Below you will find 6 crystals of space group P3m1, together with their minimum direct gap and lattice parameter a. These numbers were calculated using the unnamed code and HSE06. The mean atomic mass in the table is not a result of the calculations. It follows directly from the chemical formula.

```
crystal     mean atomic mass (u)  minimum direct gap (eV)  a (Å)
AlIn3P4                       62                     1.88  4.088
RbGaSbH                       69                     1.35  4.393
Ga6SbAs4P                     73                     0.39  4.034
AlIn5As3P3                    77                     1.09  4.195
AlIn3As4                      84                     0.82  4.233
AlIn3Sb4                     107                     0.70  4.549
```

The minimum direct gap ranges from 0.39 eV for Ga6SbAs4P up to 1.88 eV for AlIn3P4. In most cases, a crystal whose minimum direct gap is larger has a lower mean atomic mass. Compared with Ga6SbAs4P, AlIn3As4 has the larger minimum direct gap (0.82 eV against 0.39 eV), yet its mean atomic mass of 84 u is higher than the 73 u of Ga6SbAs4P. The mean minimum direct gap is 0.77 eV for the 3 crystals that contain arsenic, and 1.31 eV for those that do not.